### Overview of change in volume per atom, maximum atomic spin moment and maximum gap near the Fermi level in point defects in crystals that contain aluminium

For 10 point defects in crystals that contain aluminium, we calculated the change in volume per atom, maximum atomic spin moment and maximum gap near the Fermi level with PBE+D3(BJ) in VASP, and the results are collected below.

```
crystal,crystal structure,defect,change in volume (%),max. spin moment of an atom (μB),max. gap near the Fermi level (eV)
Al8Se7S,P3m1,"As-doped, cell of 64 atoms",-0.3,0.160,0.7
Al2SeS,P-6m2,12.5% P,-0.9,0.164,0.7
Al4SeS3,P3m1,"P-doped, cell of 32 atoms",-0.4,0.194,0.6
AlBN2,Cm,11.1% Zn,3.6,0.205,3.0
AlPS4,P222,"Br-doped, cell of 24 atoms",3.4,0.230,1.5
AlClO,Pmmn,"P-doped, cell of 24 atoms",5.4,0.294,3.0
Al3NO3,R-3m,"C-doped, cell of 28 atoms",1.4,0.360,2.3
AlInO3,R3m,8.33% N,0.8,0.385,1.6
MgAl2SiO6,P-3m1,"Au-doped, cell of 40 atoms",1.9,0.486,1.1
Al4Se3S,P3m1,"Fe-doped, cell of 32 atoms",-1.2,2.747,0.2
```

The maximum atomic spin moment ranges from 0.160 μB for As-doped Al8Se7S up to 2.747 μB for Fe-doped Al4Se3S. There is no clear trend linking the maximum atomic spin moment to the maximum gap near the Fermi level in this set.